Calculated mean nearest-neighbour distance, density and formation energy for crystals of four elements

Below are calculated values of the mean nearest-neighbour distance, density and formation energy for 7 crystals of four elements, obtained with PBEsol in the unnamed plane-wave code. The mean atomic mass is not a result of the calculations but follows directly from the formula.

```
crystal,structure,mean nearest-neighbour distance (Å),density (g/cm³),mean atomic mass (u),formation energy (eV/atom)
SrZnRuO4,I4mm,1.96,6.1,45.4,-1.44
In4PIO4,C2/m,2.27,6.0,68.1,-0.98
V3Al2MoN2,P3m1,2.18,5.9,41.3,-0.75
PdPt7Si7Ge,Pm,2.43,12.0,108.8,-0.70
HfZnCu2Se4,I-4,2.42,6.4,85.9,-0.57
In5As2P2N,R3m,2.45,5.5,80.0,-0.03
Mn2PtRuSb2,Pmn2_1,2.60,10.6,108.3,0.03
```

The mean atomic mass and the density broadly rise together: a higher mean atomic mass usually comes with a higher density. A counterexample is In5As2P2N, whose mean atomic mass (80.0 u) is higher than that of SrZnRuO4 (45.4 u) but whose density (5.5 g/cm³) is lower than the value for SrZnRuO4 (6.1 g/cm³). In5As2P2N has heavier atoms than SrZnRuO4, yet it is less dense. The reason is the volume per atom, 24.4 Å³ for In5As2P2N against 12.4 Å³ for SrZnRuO4, because density is the mean atomic mass divided by that volume. The highest density in the table belongs to PdPt7Si7Ge, at 12.0 g/cm³, while In5As2P2N has the lowest, at 5.5 g/cm³.